Below are 9 zinc interstitials with their defect formation energy and maximum shift of a host atom. All values were calculated with MACE-MPA-0 using MACE.

```
crystal    crystal structure                             defect  defect formation energy (eV)  max. shift of a host atom (Å)
Zn4SiGeO8                I-4  Zn interstitial, cell of 29 atoms                           3.3                          2.325
Mg3ZnO4                P-6m2  Zn interstitial, cell of 33 atoms                           4.9                          1.609
ZnIn4CdO8              F-43m  Zn interstitial, cell of 29 atoms                           2.3                          1.315
Ba2ZnO3                 C2/c  Zn interstitial, cell of 25 atoms                           3.3                          0.433
Zn2SeS                 P-4m2  Zn interstitial, cell of 33 atoms                           2.2                          0.224
MgZn2Te3                Pmm2  Zn interstitial, cell of 25 atoms                           1.6                          0.205
Zn3Cd2S5                 R3m  Zn interstitial, cell of 31 atoms                           2.2                          0.172
MgZnSe2                 P3m1  Zn interstitial, cell of 37 atoms                           1.7                          0.153
ZnTe                wurtzite  Zn interstitial, cell of 37 atoms                           1.3                          0.083
```

Of all the entries, the Zn interstitial in Mg3ZnO4 has the highest defect formation energy, at 4.9 eV. The lowest defect formation energy, 1.3 eV, is found for the Zn interstitial in ZnTe. The maximum shift of a host atom and the defect formation energy broadly move together: crystals with a larger maximum shift of a host atom generally have a higher defect formation energy.

Compare the Zn interstitial in Zn4SiGeO8 with the Zn interstitial in Mg3ZnO4: the maximum shift of a host atom is 2.325 Å against 1.609 Å, so larger for the Zn interstitial in Zn4SiGeO8, while the defect formation energy of the Zn interstitial in Zn4SiGeO8 is lower, 3.3 eV against 4.9 eV. Averaged over the 4 crystals that contain oxygen, the defect formation energy is 3.5 eV. The remaining crystals average 1.8 eV.

The defects are neutral, and their energies are for atoms exchanged with the pure elements.